## Calculated effective electron mass, density, band gap and effective hole mass: crystals of space group Fm-3m

Each row holds one of 8 crystals of space group Fm-3m. The columns give effective electron mass, density, band gap and effective hole mass. The values come from calculations with SCAN in GPAW.

| crystal | electron mass (mₑ) | density (g/cm³) | band gap (eV) | hole mass (mₑ) |
|---|---|---|---|---|
| Rb3Sb | 0.2 | 3.677 | 1.00 | 1.0 |
| Cs2LiBiBr6 | 0.5 | 4.595 | 3.13 | 1.5 |
| Cs2AgBiBr6 | 0.3 | 4.885 | 1.42 | 0.4 |
| Tl2SiF6 | 0.5 | 6.036 | 5.27 | 1.2 |
| Cs2NaBiBr6 | 0.4 | 4.365 | 3.28 | 1.9 |
| Na3Sb | 0.1 | 3.072 | 1.02 | 0.3 |
| Cs2AgAsCl6 | 0.3 | 3.905 | 1.42 | 0.4 |
| Cs2AgSbCl6 | 0.4 | 3.867 | 1.52 | 0.4 |

The density is highest for Tl2SiF6 (6.036 g/cm³). It is lowest for Na3Sb (3.072 g/cm³). In most pairs of crystals, the one with the higher density also has the larger effective electron mass. One exception is Cs2AgBiBr6. Its density of 4.885 g/cm³ exceeds the 4.365 g/cm³ of Cs2NaBiBr6. Its effective electron mass, 0.3 mₑ, is nevertheless smaller than the 0.4 mₑ of Cs2NaBiBr6. The mean density is 3.539 g/cm³ for crystals that contain antimony. There are 3 of them. The remaining crystals average 4.757 g/cm³.